Single layers that contain iodine: electron affinity, minimum direct gap and ionisation energy

This table covers 6 single layers that contain iodine. It shows electron affinity, minimum direct gap and ionisation energy. These were computed with HSE06@PBE, using GPAW 26.7.0. The crystal structures were relaxed beforehand with PBE.

```
crystal,electron affinity (eV),minimum direct gap (eV),ionisation energy (eV)
InAgI2,3.2,2.869,5.9
SnPbI4,3.7,3.176,6.5
PbI2,3.7,3.544,6.9
YBiI6,3.3,3.872,7.1
LaBiI6,3.0,4.412,7.3
IO3,5.9,3.424,9.3
```

As a rule, a higher ionisation energy comes with a larger minimum direct gap. The rule is not strict. IO3 and YBiI6 are one exception. The ionisation energy of IO3 is higher (9.3 eV against 7.1 eV). But its minimum direct gap is smaller (3.424 eV against 3.872 eV). The largest minimum direct gap in the table belongs to LaBiI6. The smallest belongs to InAgI2.